Crystals of three elements: calculated minimum direct gap, Young's modulus, volume per atom and elastic constant C12

All entries in the table below, the minimum direct gap, Young's modulus, volume per atom and elastic constant C12 of 12 crystals of three elements, are results of calculations with rev-vdW-DF2 performed in Quantum ESPRESSO 7.5.

```
crystal                   minimum direct gap (eV)  Young's modulus (GPa)  volume per atom (Å³)  C12 (GPa)
InGeTe3 (P-31m)                               0.5                   35.8                31.899       23.1
Al2TeSe (R3m)                                 1.2                   39.4                28.273       20.3
Ga2TeSe (R3m)                                 0.3                   40.2                27.778       19.0
LaTeCl (P6_3mc)                               2.3                   44.1                33.384       31.2
SnSeS (P3m1)                                  1.1                   49.8                24.741       30.7
AlSiTe (R-3m)                                 1.2                   52.5                27.312       24.4
KCdF3 (cubic perovskite)                      4.6                   58.5                17.279       31.7
As2Te2Se (R-3m)                               0.3                   61.1                26.659       21.9
SnPb3O6 (R3)                                  1.8                   63.0                16.704       75.5
Si3SnO6 (R3)                                  1.9                   67.7                13.210       78.6
MoTeSe (P6_3mc)                               1.2                   81.0                22.927       36.4
KZnF3 (cubic perovskite)                      5.4                   94.0                13.570       50.2
```

Of the crystals in the table, Si3SnO6 has the highest elastic constant C12, at 78.6 GPa, and Ga2TeSe the lowest, at 19.0 GPa. Crystals with a larger volume per atom mostly show a lower elastic constant C12, even if a few do not follow this pattern. A counterexample is provided by LaTeCl and As2Te2Se. With a volume per atom of 33.384 Å³, LaTeCl lies above As2Te2Se at 26.659 Å³, but its elastic constant C12, at 31.2 GPa, is higher than the 21.9 GPa found for As2Te2Se. Averaged over the 3 crystals that contain tin, the elastic constant C12 is 61.6 GPa, compared with 28.7 GPa for the remaining ones.